Density, formation energy, band gap and volume per atom of crystals that contain sulfur

We calculated density, formation energy, band gap and volume per atom for 10 crystals that contain sulfur. All values come from PBE calculations carried out in the unnamed plane-wave code.

```
crystal            density (g/cm³)  formation energy (eV/atom)  band gap (eV)  volume per atom (Å³)
Al4SbPS3 (P-6m2)              3.12                     -0.3407           0.00                  21.1
Li2Pd3C8S (R-3m)              3.32                      1.4622           0.00                  16.5
Cd3Pb3Te5S (Pmmm)             7.29                     -0.3039           0.00                  30.9
Cd3Hg3Te5S (Pmmm)             8.07                     -0.1626           0.00                  27.6
GaAuS3 (C2/c)                 5.71                     -0.1889           0.40                  21.1
AlGaIn2SeS5 (P1)              4.47                     -0.6177           0.46                  21.0
CdHg5S6 (P31m)                6.76                     -0.2331           0.00                  26.8
MgZn3P2S (P4/mmm)             3.91                     -0.1323           0.00                  19.1
ZrAgS2 (R3m)                  5.56                     -0.9698           0.00                  19.6
HfTi3S8 (I-42m)               4.16                     -1.0750           0.33                  19.2
```

The largest volume per atom in the table belongs to Cd3Pb3Te5S (30.9 Å³), the smallest to Li2Pd3C8S (16.5 Å³). As a rule, though not without exceptions, the density is higher for crystals whose volume per atom is larger. The tendency does not hold for Al4SbPS3 and HfTi3S8. Although the volume per atom of Al4SbPS3 is larger (21.1 Å³ compared with 19.2 Å³), its density of 3.12 g/cm³ is lower than the 4.16 g/cm³ of HfTi3S8. Mean atomic mass divided by volume per atom gives the density. For mass in u and volume in Å³, the conversion factor to g/cm³ is 1.6605. Among the 3 crystals that contain cadmium, the volume per atom averages 28.4 Å³. For the remaining crystals, the average is 19.7 Å³.